### Distance to the site's neighbours and change in volume per atom in a set of point defects in crystals that contain magnesium

Calculations with PBE, run in VASP 6.6.1, provide the distance to the site's neighbours and change in volume per atom of the 18 point defects in crystals that contain magnesium listed below.

```
crystal     crystal structure                                                              defect  mean distance to neighbours (Å)  change in volume (%)
MgO2                     Pa-3                                                            6.25% Cl                             2.17                  6.45
Mg3Zn5O8                 Imm2                                          Bi-doped, cell of 32 atoms                             2.26                  4.02
MgO                     Pm-3n                                          Sb-doped, cell of 24 atoms                             2.28                  3.98
MgZn2O3                  P3m1                                          Sb-doped, cell of 36 atoms                             2.17                  3.93
MgZnO2                  P-4m2                                          In-doped, cell of 32 atoms                             2.13                  2.79
Mg2SiGeO6                  R3                                          Sb-doped, cell of 40 atoms                             2.12                  2.70
Mg2Zr3O8               P6_3mc                                          Bi-doped, cell of 26 atoms                             2.25                  1.95
Mg2Pb            antifluorite                                          In-doped, cell of 24 atoms                             3.08                  1.82
Mg4Si3SnN8                 C2                                          Ge-doped, cell of 32 atoms                             1.90                  1.38
Mg2CdO3                 P-3m1                                           N-doped, cell of 24 atoms                             2.26                  0.72
MgVAs2               P6_3/mmc                                          Ag-doped, cell of 32 atoms                             2.80                  0.53
SrMg2As2                P-3m1                    8.33% In, −3% biaxial strain in the (0001) plane                             2.73                  0.29
MgAl2C2                 P-3m1                                          Cu-doped, cell of 45 atoms                             2.68                  0.10
MgCdTeS                  P3m1  Ga-doped, +1% biaxial strain in the (0001) plane, cell of 36 atoms                             2.58                  0.08
MgCd2Se3                 P3m1                                          As-doped, cell of 36 atoms                             2.63                 -0.09
MgGa2O4                spinel                                          Li-doped, cell of 28 atoms                             2.00                 -0.31
MgHgPtSi               P6_3mc                                          Zn-doped, cell of 32 atoms                             2.83                 -1.15
MgZnCd2O4                P3m1                                          Cu-doped, cell of 32 atoms                             2.01                 -2.26
```

Among the crystals in the table, In-doped Mg2Pb has the largest distance to the site's neighbours, at 3.08 Å, while Ge-doped Mg4Si3SnN8 has the smallest, at 1.90 Å. No clear relation between the change in volume per atom and the distance to the site's neighbours appears in this table. The 10 crystals that contain oxygen have a mean distance to the site's neighbours of 2.17 Å, compared with 2.65 Å for the others.